Calculated surface energy and mean nearest-neighbour distance of films with (11-20) faces that contain oxygen

Below, 10 films with (11-20) faces that contain oxygen are listed together with their surface energy and mean nearest-neighbour distance, which were obtained from rigid-ion Morse calculations in LAMMPS.

| crystal | crystal structure | film | surface energy (J/m²) | mean nearest-neighbour distance (Å) |
|---|---|---|---|---|
| SrCaO2(11-20) | P-6m2 | 6.8 Å | 1.125 | 2.342 |
| MnZnO2(11-20) | P-6m2 | 5.3 Å | 0.992 | 2.031 |
| MgZnO2(11-20) | P-6m2 | 5.2 Å | 1.153 | 1.989 |
| MgSnO3(11-20) | R-3 | 7.9 Å | 1.916 | 1.983 |
| MgZn3O4(11-20) | P3m1 | 8.2 Å | 1.270 | 1.937 |
| MgZn2O3(11-20) | P3m1 | 9.8 Å | 1.280 | 1.934 |
| MgGeO3(11-20) | R-3 | 9.8 Å | 1.919 | 1.843 |
| LiAlO2(11-20) | R-3m | 5.7 Å | 2.578 | 1.832 |
| ScAlO3(11-20) | R3c | 10.2 Å | 2.131 | 1.832 |
| Al2O3(11-20) | R3m | 7.5 Å | 2.502 | 1.752 |

The largest mean nearest-neighbour distance in the table is found for SrCaO2(11-20) (2.342 Å), the smallest for Al2O3(11-20) (1.752 Å). A tendency is seen for the surface energy to fall as the mean nearest-neighbour distance rises: a larger mean nearest-neighbour distance mostly goes with a lower surface energy. This tendency is not followed by SrCaO2(11-20) and MnZnO2(11-20). Although SrCaO2(11-20) has the larger mean nearest-neighbour distance (2.342 Å, compared with 2.031 Å for MnZnO2(11-20)), its surface energy of 1.125 J/m² is higher than the 0.992 J/m² of MnZnO2(11-20). The mean nearest-neighbour distance is nearly the same for MgZnO2(11-20) (1.989 Å) and MgSnO3(11-20) (1.983 Å), but the surface energy differs clearly: 1.153 J/m² against 1.916 J/m².